Below are the electron affinity and minimum direct gap for 8 films with (11-20) faces, calculated with revPBE+D3(BJ) as implemented in VASP. The crystal structures were relaxed beforehand with PBEsol.

| crystal | crystal structure | film | electron affinity (eV) | minimum direct gap (eV) |
|---|---|---|---|---|
| Ca2BrCl3(11-20) | P-6m2 | 4.7 Å | 1.87 | 4.79 |
| KHgSb(11-20) | P6_3/mmc | 4.8 Å | 2.39 | 1.20 |
| CaLiGaAs2(11-20) | P3m1 | 8.3 Å | 3.30 | 0.72 |
| Li2AlAuAs2(11-20) | R3m | 8.5 Å | 3.34 | 0.93 |
| GaInP2(11-20) | P3m1 | 8.0 Å | 3.60 | 1.90 |
| Al4SbAsP2(11-20) | R3m | 4.0 Å | 3.62 | 2.00 |
| AlAuTe2(11-20) | R3m | 8.9 Å | 3.80 | 1.46 |
| GaInN2(11-20) | P3m1 | 10.1 Å | 4.40 | 0.81 |

The minimum direct gap is largest for Ca2BrCl3(11-20), at 4.79 eV, and smallest for CaLiGaAs2(11-20), at 0.72 eV. In this table the electron affinity and the minimum direct gap show no clear relation to each other.